The table below lists the maximum gap near the Fermi level and maximum atomic spin moment of 8 scandium vacancies, all calculated with r2SCAN in GPAW.

```
crystal    crystal structure                                      defect  max. gap near the Fermi level (eV)  max. spin moment of an atom (μB)
Sc2Si2O7                C2/m                Sc vacancy, cell of 32 atoms                                 4.3                             0.415
YSc2In3N6                 Cm  Sc vacancy (site 1 of 2), cell of 23 atoms                                 0.8                             0.197
Sc2CdO4               spinel                Sc vacancy, cell of 27 atoms                                 2.6                             0.359
Sc2MnSe4              spinel                Sc vacancy, cell of 27 atoms                                 0.7                             4.228
YScInN3                 Imm2                Sc vacancy, cell of 29 atoms                                 1.8                             0.143
ScInO3                   R3m                Sc vacancy, cell of 34 atoms                                 1.6                             0.475
ScAlCu2O4              P-3m1                Sc vacancy, cell of 31 atoms                                 1.8                             0.250
Sc2AsPO8               I-4m2  Sc vacancy (site 1 of 2), cell of 35 atoms                                 3.8                             0.313
```

Of the crystals in the table, the Sc vacancy in Sc2Si2O7 had the largest maximum gap near the Fermi level (4.3 eV) and the Sc vacancy in Sc2MnSe4 the smallest maximum gap near the Fermi level (0.7 eV). In this table, knowing the maximum atomic spin moment of a crystal said little about its maximum gap near the Fermi level. The mean maximum gap near the Fermi level was 2.8 eV among the 5 crystals that contain oxygen and 1.1 eV among the rest.